Below are the surface energy and mean nearest-neighbour distance of 15 films that contain selenium. All values were calculated with Stillinger-Weber in LAMMPS 22 Jul 2025.

| crystal | crystal structure | film | surface energy (J/m²) | mean nearest-neighbour distance (Å) |
|---|---|---|---|---|
| ZnSe(110) | zinc blende | 10.0 Å | 0.95 | 2.45 |
| Zn6TeSe3S2(100) | C2 | 17.9 Å | 1.00 | 2.41 |
| Zn3Cd3TeSe3S2(10-10) | P31m | 12.6 Å | 0.86 | 2.46 |
| Cd3Se2S(010) | Imm2 | 12.7 Å | 0.80 | 2.56 |
| ZnCdSeS(11-20) | R3m | 12.0 Å | 0.85 | 2.44 |
| ZnCd3Se2S2(010) | Cm | 10.4 Å | 0.87 | 2.47 |
| Hg3SeS2(010) | Cm | 6.3 Å | 0.60 | 2.55 |
| Zn5Te2Se3(100) | Imm2 | 8.2 Å | 0.82 | 2.50 |
| Cd5Se2S3(11-20) | R3m | 8.5 Å | 0.85 | 2.54 |
| Zn4CdSeS4(11-20) | R3m | 7.9 Å | 1.03 | 2.37 |
| ZnCdSe2(010) | Pmc2_1 | 14.4 Å | 0.72 | 2.50 |
| Zn2CdSe2S(11-20) | P3m1 | 10.1 Å | 0.93 | 2.43 |
| ZnCd2SeS2(100) | I-4m2 | 8.1 Å | 0.92 | 2.45 |
| Cd3Te2Se(010) | Imm2 | 6.9 Å | 0.61 | 2.69 |
| ZnHgSeS(11-20) | R3m | 8.3 Å | 0.79 | 2.43 |

On the whole, the mean nearest-neighbour distance fell as the surface energy rose, though not in every case. A counterexample was ZnCd3Se2S2(010) compared with ZnHgSeS(11-20). Its surface energy of 0.87 J/m² exceeded the 0.79 J/m² of ZnHgSeS(11-20), but its mean nearest-neighbour distance of 2.47 Å was larger than the 2.43 Å of ZnHgSeS(11-20). Of all entries, the surface energy was highest for Zn4CdSeS4(11-20) (1.03 J/m²) and lowest for Hg3SeS2(010) (0.60 J/m²).